**Minimum direct gap and effective hole mass of selected sheets that contain selenium**

The following table summarizes calculated minimum direct gap and effective hole mass for 15 sheets that contain selenium. The calculations employed LDA as implemented in SIESTA 5.4.2. The crystal structures entering these calculations had been optimized with r2SCAN+D3(BJ).

| crystal | form | minimum direct gap (eV) | hole mass (mₑ) |
|---|---|---|---|
| In2SeS | single layer | 1.7 | 3.62 |
| GaInSe2 | single layer | 1.6 | 3.23 |
| WMoSeS3 | single layer | 1.7 | 2.59 |
| Ga3InSe4 | 2 layers | 1.3 | 2.32 |
| Ga3In3Te2Se4 | 2 layers | 1.0 | 2.05 |
| In2TeSe | 2 layers | 0.9 | 1.88 |
| MoTeSe | 2 layers | 0.7 | 1.56 |
| AgBiP2Se6 | 2 layers | 1.5 | 1.04 |
| InSe | 4 layers | 1.4 | 1.01 |
| SnSeS | single layer | 1.4 | 0.95 |
| WMoSe2S2 | 5 layers | 1.4 | 0.83 |
| In2Se3 | single layer | 1.3 | 0.41 |
| Hf2Se3S | 3 layers | 0.5 | 0.18 |
| ZrHf4Se10 | 2 layers | 0.5 | 0.18 |
| HfSeS | 3 layers | 0.6 | 0.18 |

- The mean effective hole mass is 0.18 mₑ for the 3 crystals that contain hafnium and 1.79 mₑ for all others.
- The effective hole mass generally follows the minimum direct gap, being larger in crystals whose minimum direct gap is larger.
- This tendency is not without exceptions. Although WMoSe2S2 has the larger minimum direct gap (1.4 eV against 0.9 eV for In2TeSe), its effective hole mass of 0.83 mₑ is smaller than that of In2TeSe, 1.88 mₑ.
- Likewise, AgBiP2Se6 does not follow the trend when compared with Ga3InSe4: its minimum direct gap is larger (1.5 eV against 1.3 eV), whereas its effective hole mass, at 1.04 mₑ, is smaller than the 2.32 mₑ of Ga3InSe4.